Collected here are the volume per atom, minimum optical phonon frequency and Young's modulus of 13 crystals that contain phosphorus, as obtained from PET-OMAD-S calculations in UPET 0.3.1.

```
crystal,structure,volume per atom (Å³),min. optical phonon at Γ (cm⁻¹),Young's modulus (GPa)
Al6PN5,P3m1,11.720,88,219
Li6AsP,P4/mmm,14.330,75,41
YMg2PC,P4mm,17.784,140,125
LiMgP,Pnma,17.855,133,94
Ga5AsP4,I-4m2,20.600,66,110
Al2Ga2InP5,Imm2,21.241,59,101
Ga3In2P5,Imm2,22.104,57,95
Sc3Al3Ga2P8,Cmm2,22.204,42,35
GaInAsP3,P3m1,22.440,58,59
In2AsP,I-42d,26.769,57,74
AlIn2BiP2,P3m1,26.940,23,42
Ga5In2Sb5P2,Cm,27.289,32,67
In5Sb2P3,Imm2,28.687,32,63
```

With 140 cm⁻¹, YMg2PC shows the highest minimum optical phonon frequency of the set, whereas AlIn2BiP2, at 23 cm⁻¹, shows the lowest minimum optical phonon frequency. Where the volume per atom is larger, the minimum optical phonon frequency is mostly lower. An exception to the tendency is found in YMg2PC and Al6PN5, where the volume per atom is larger for YMg2PC (17.784 Å³ versus 11.720 Å³) while the minimum optical phonon frequency of YMg2PC is higher (140 cm⁻¹ versus 88 cm⁻¹). Taken on their own, the 7 crystals that contain indium give a mean minimum optical phonon frequency of 45 cm⁻¹, against 91 cm⁻¹ for the rest.